# Table: band gap and density for crystals that contain magnesium

Below are 9 crystals that contain magnesium with their band gap and density, each calculated in VASP 6.6.1 using LDA.

| crystal | structure | band gap (eV) | density (g/cm³) |
|---|---|---|---|
| MgZnO2 | Ima2 | 1.92 | 4.219 |
| Mg4Al3In | R-3m | 0.00 | 3.107 |
| MgSb | Pbca | 0.80 | 4.440 |
| MgSn2I3Br3 | P-31m | 1.35 | 4.958 |
| Mg2PbAsBr3 | P4/mmm | 0.00 | 5.166 |
| Cs4Mg2SbAsI2 | Cm | 1.04 | 4.114 |
| MgHgTe2 | R3m | 0.26 | 6.035 |
| MgZn3Pb2Se6 | P31m | 0.47 | 5.782 |
| SrMg2InGe | I4mm | 0.00 | 4.457 |

The table shows no consistent connection between density and band gap. The density hardly separates MgSb (4.440 g/cm³) from SrMg2InGe (4.457 g/cm³), yet the band gap does: 0.80 eV for the first, 0.00 eV for the second.